Table of effective hole mass, band gap and effective electron mass: crystals of space group I4/mmm

Using VASP at the r2SCAN level, I obtained the effective hole mass, band gap and effective electron mass of 11 crystals of space group I4/mmm, as listed below. I obtained the mean atomic mass from the formula of each crystal, not from the calculations.

```
crystal   hole mass (mₑ)  band gap (eV)  mean atomic mass (u)  electron mass (mₑ)
SrSe2               0.72            1.0                  81.9               0.489
Y2TeO2              0.43            1.4                  67.5               1.684
Sr3Ti2O7            1.40            2.4                  39.2               0.636
Sr3Hf2O7            1.40            4.2                  61.0               0.515
Sc3Ga2N5            0.33            0.8                  34.4               0.295
NaCuO               3.51            1.7                  34.2               0.648
SrO2                2.43            3.5                  39.9               0.595
SrS2                0.89            1.9                  50.6               1.079
Sc3Al2N5            0.34            0.7                  25.9               0.258
Li2PdH4             1.41            1.6                  17.8               0.352
CaO2                2.03            3.5                  24.0               1.328
```

In most cases, the crystal with the larger band gap also has the larger effective hole mass. One counterexample is Sr3Hf2O7 compared with NaCuO. Its band gap is larger (4.2 eV versus 1.7 eV), while its effective hole mass is smaller (1.40 mₑ versus 3.51 mₑ). I find a steady fall in the effective hole mass as one element is replaced by the next heavier one in its group: SrO2 2.43 mₑ, SrS2 0.89 mₑ, SrSe2 0.72 mₑ.